Maximum shift of a host atom and defect formation energy of point defects in crystals that contain tantalum

The maximum shift of a host atom and defect formation energy shown here for 12 point defects in crystals that contain tantalum were not measured but calculated, with PET-OMat-S as implemented in UPET.

```
crystal	crystal structure	defect	max. shift of a host atom (Å)	defect formation energy (eV)
TaNbAl6	C2/m	Ta-on-Al antisite (next to 8 Al, 1 Nb and 3 Ta), cell of 24 atoms	0.06	1.3
TaNbC2	R-3m	Nb vacancy, cell of 31 atoms	0.07	3.9
ZrTaCu	I4mm	Ta-on-Zr antisite, cell of 27 atoms	0.09	0.3
TaV4Cr	F-43m	H interstitial, cell of 25 atoms	0.11	-0.1
TaFe2	cubic Laves	Fe-on-Ta antisite, cell of 24 atoms	0.13	0.1
TaSi2	P6_422	Si vacancy, cell of 26 atoms	0.14	1.8
TaC	P6_3/mmc	Ta interstitial, cell of 33 atoms	0.19	5.2
TiTaC2	R-3m	N interstitial, cell of 29 atoms	0.21	3.9
TaVC2	P4/mmm	N interstitial, cell of 33 atoms	0.36	3.9
Ti3TaSi4	Pmmm	H interstitial, cell of 33 atoms	0.40	0.5
YTaO4	P2_1	Y interstitial, cell of 25 atoms	0.48	3.7
LiTaO3	R-3	Li interstitial, cell of 41 atoms	1.96	-1.3
```

No clear relation between the maximum shift of a host atom and the defect formation energy was evident in this table. Of the crystals in the table, the Li interstitial in LiTaO3 had the largest maximum shift of a host atom, at 1.96 Å, and the Ta-on-Al antisite in TaNbAl6 the smallest, at 0.06 Å. The defects carried no charge, and their energies were referenced to the pure elements as the source and sink of atoms.